This table gives calculated mean nearest-neighbour distance and longitudinal speed of sound of 11 crystals of space group Fmm2. The calculations were done with PBEsol in the unnamed plane-wave code.

| crystal | mean nearest-neighbour distance (Å) | longitudinal speed of sound (km/s) |
|---|---|---|
| Si3Ge4SnC8 | 1.941 | 8.664 |
| SiGe4Sn3C8 | 1.992 | 7.363 |
| Nb4C3N | 2.237 | 7.954 |
| TiZnCu2Se2S2 | 2.300 | 4.605 |
| ZnCu2SnSe2S2 | 2.331 | 4.555 |
| Mg2ZnHgTe2S2 | 2.484 | 3.783 |
| Ge3Sn | 2.515 | 4.171 |
| Ti3MoSi2 | 2.540 | 7.712 |
| Ga2Tl2Te3Se | 2.744 | 2.611 |
| Th3LaZn2 | 3.005 | 3.178 |
| ThLa3Zn2 | 3.011 | 3.092 |

The highest longitudinal speed of sound belongs to Si3Ge4SnC8 with 8.664 km/s, the lowest longitudinal speed of sound to Ga2Tl2Te3Se with 2.611 km/s. In general, the longitudinal speed of sound decreases as the mean nearest-neighbour distance increases, though not in every case. The trend does not always hold. Ti3MoSi2 has a larger mean nearest-neighbour distance than ZnCu2SnSe2S2 (2.540 Å against 2.331 Å), yet its longitudinal speed of sound is higher: 7.712 km/s compared with 4.555 km/s. Splitting the table by whether the crystals contain carbon gives a mean longitudinal speed of sound of 7.994 km/s for those 3 and 4.213 km/s for the others.